**Computed volume per atom and formation energy for crystals that contain holmium**

For 16 crystals that contain holmium, we calculated the volume per atom and formation energy. The calculations used PBE and were carried out in VASP. The mean atomic mass is not a computed result. It follows directly from each formula.

| crystal | structure | volume per atom (Å³) | mean atomic mass (u) | formation energy (eV/atom) |
|---|---|---|---|---|
| HoMn6Al6 | Immm | 14.5 | 50.50 | -0.25 |
| Ho2Ti2Mn4Si7 | I4/mmm | 14.8 | 56.13 | -0.56 |
| HoNi9Si2 | I4_1/amd | 12.2 | 62.44 | -0.49 |
| HoV6Si2Ge4 | P6/mmm | 15.2 | 62.87 | -0.45 |
| Ho2Mn6Fe11 | R-3m | 12.7 | 67.04 | 0.01 |
| Ho4Ni13B4 | Cmmm | 13.3 | 69.81 | -0.39 |
| Ho4Ni13C4 | Cmmm | 12.8 | 70.04 | -0.35 |
| La2SmHo2Co15 | P4/mmm | 15.9 | 82.10 | 0.23 |
| DyHo3Mn4P4 | Pmmn | 17.2 | 83.41 | -0.80 |
| Ho4Co7Si2 | Pbam | 15.8 | 86.80 | -0.33 |
| Ho2Mn3Si | Cmcm | 16.7 | 87.13 | -0.21 |
| Ho3Mn4Ga4 | I-43m | 19.1 | 90.31 | -0.24 |
| CsHoMnSe3 | Cmcm | 31.4 | 98.28 | -1.59 |
| Ho2CoGe2 | C2/m | 19.6 | 106.81 | -0.75 |
| Ho18Co5Sn4 | Pm | 25.4 | 138.45 | -0.35 |
| HoCo4Pb6 | I-42m | 21.3 | 149.44 | 0.14 |

As a rule, the volume per atom is larger where the mean atomic mass is higher. Ho2Mn6Fe11 and HoMn6Al6 break the pattern. The mean atomic mass of Ho2Mn6Fe11, 67.04 u, is higher than the 50.50 u of HoMn6Al6. Even so, its volume per atom is smaller: 12.7 Å³ against 14.5 Å³.